## Crystals that contain tin: density and volume per atom

For 14 crystals that contain tin, the density and volume per atom were calculated with LDA in CP2K and collected in the table below.

| crystal | density (g/cm³) | volume per atom (Å³) |
|---|---|---|
| Cs2SnI6 (Fm-3m) | 5.2 | 40.7 |
| Ca2SnSb (Amm2) | 4.8 | 27.9 |
| SnPbSe2 (P4/mmm) | 7.6 | 26.3 |
| Zn4SnTe4Se (R3m) | 6.5 | 24.6 |
| TiSn3Se4S4 (R3m) | 5.1 | 23.1 |
| Si5GeSn2 (Cmm2) | 4.1 | 22.8 |
| Si12Ge3Sn (R3m) | 3.4 | 20.7 |
| ZnSnS2 (P4/mmm) | 5.4 | 19.3 |
| SiGe8Sn6C5 (Pm) | 6.0 | 19.0 |
| ZrNiSn (half-Heusler) | 8.2 | 18.1 |
| SnGeSiC (R3m) | 5.4 | 17.7 |
| Ge2SnO6 (C222) | 3.8 | 17.3 |
| V3Sn (P6_3/mmc) | 7.7 | 14.7 |
| MgSnN2 (P3m1) | 5.2 | 13.7 |

In this set, the density did not follow the volume per atom in any clear way. Density was obtained as the mean atomic mass divided by the volume per atom. With the mass in u and the volume in Å³, the quotient was multiplied by 1.6605 to give g/cm³. The mean density was 4.5 g/cm³ for the 5 crystals that contain germanium and 6.2 g/cm³ for the rest.

LDA usually gives volumes slightly smaller than measured, and so densities slightly too high.